# Crystals that contain aluminium compared by formation energy, mean nearest-neighbour distance and minimum direct gap

Calculated values of formation energy, mean nearest-neighbour distance and minimum direct gap for 11 crystals that contain aluminium are collected in the table. The calculations used LDA in SIESTA 5.4.2. The column of mean atomic mass follows from the formula alone.

```
crystal             formation energy (eV/atom)  mean atomic mass (u)  mean nearest-neighbour distance (Å)  minimum direct gap (eV)
InAlSb2 (P3m1)                         -0.1132                    96                                 2.69                     0.47
Al2In4Sb3P3 (Cm)                       -0.1679                    81                                 2.55                     0.20
Al5Sb2As2P (R3m)                       -0.3320                    56                                 2.48                     0.60
Al8Sb3As3P2 (P3m1)                     -0.3386                    54                                 2.47                     0.16
AlGa5As6 (P3m1)                        -0.3564                    69                                 2.44                     0.62
Al2BP3 (Imm2)                          -0.4122                    26                                 2.11                     0.98
AlGaIn4N6 (Cm)                         -0.6435                    53                                 2.03                     0.47
InAlN2 (Pmc2_1)                        -1.0963                    42                                 1.94                     1.62
Sc2Al3In3N8 (Cmm2)                     -1.3132                    39                                 1.99                     1.88
AlGaO3 (R-3)                           -2.9435                    29                                 1.87                     4.38
HfAl2PbO6 (P4/mmm)                     -2.9967                    54                                 1.96                     3.03
```

On the whole, the crystals with a larger minimum direct gap are those with a lower formation energy, with some exceptions. Against the trend, the formation energy of InAlSb2 (-0.1132 eV/atom) is higher than that of Al8Sb3As3P2 (-0.3386 eV/atom), even though the minimum direct gap of InAlSb2 is larger, 0.47 eV against 0.16 eV.

Looking at the minimum direct gap alone, the range runs from 0.16 eV for Al8Sb3As3P2 to 4.38 eV for AlGaO3. For the 4 crystals that contain antimony, the mean minimum direct gap comes to 0.36 eV. The other crystals give a mean of 1.85 eV.